For 10 crystals of space group P3m1 the table gives entropy at 298 K and mean nearest-neighbour distance. The numbers were calculated with PET-OMAD-S, run in UPET.

```json
[
  {"crystal": "InB2N3", "entropy at 298 K (J/(K·mol of atoms))": 11.2, "mean nearest-neighbour distance (Å)": 1.62},
  {"crystal": "InBPN", "entropy at 298 K (J/(K·mol of atoms))": 17.5, "mean nearest-neighbour distance (Å)": 1.81},
  {"crystal": "TiSiC2", "entropy at 298 K (J/(K·mol of atoms))": 13.1, "mean nearest-neighbour distance (Å)": 1.92},
  {"crystal": "CaAlSiH", "entropy at 298 K (J/(K·mol of atoms))": 21.0, "mean nearest-neighbour distance (Å)": 2.09},
  {"crystal": "SrAlGeH", "entropy at 298 K (J/(K·mol of atoms))": 26.1, "mean nearest-neighbour distance (Å)": 2.12},
  {"crystal": "ZnBeS2", "entropy at 298 K (J/(K·mol of atoms))": 22.4, "mean nearest-neighbour distance (Å)": 2.16},
  {"crystal": "Al3SbP2", "entropy at 298 K (J/(K·mol of atoms))": 25.9, "mean nearest-neighbour distance (Å)": 2.41},
  {"crystal": "Mg2HgS3", "entropy at 298 K (J/(K·mol of atoms))": 32.5, "mean nearest-neighbour distance (Å)": 2.46},
  {"crystal": "Al2BSb3", "entropy at 298 K (J/(K·mol of atoms))": 30.2, "mean nearest-neighbour distance (Å)": 2.47},
  {"crystal": "Al4Sb3As", "entropy at 298 K (J/(K·mol of atoms))": 32.5, "mean nearest-neighbour distance (Å)": 2.59}
]
```

A larger mean nearest-neighbour distance usually comes with a higher entropy at 298 K here, with some exceptions. Take TiSiC2 and InBPN: the mean nearest-neighbour distance is larger for TiSiC2 (1.92 Å against 1.81 Å), but the entropy at 298 K is lower (13.1 J/(K·mol of atoms) against 17.5 J/(K·mol of atoms)). The largest mean nearest-neighbour distance belongs to Al4Sb3As, at 2.59 Å, and the smallest mean nearest-neighbour distance to InB2N3, at 1.62 Å.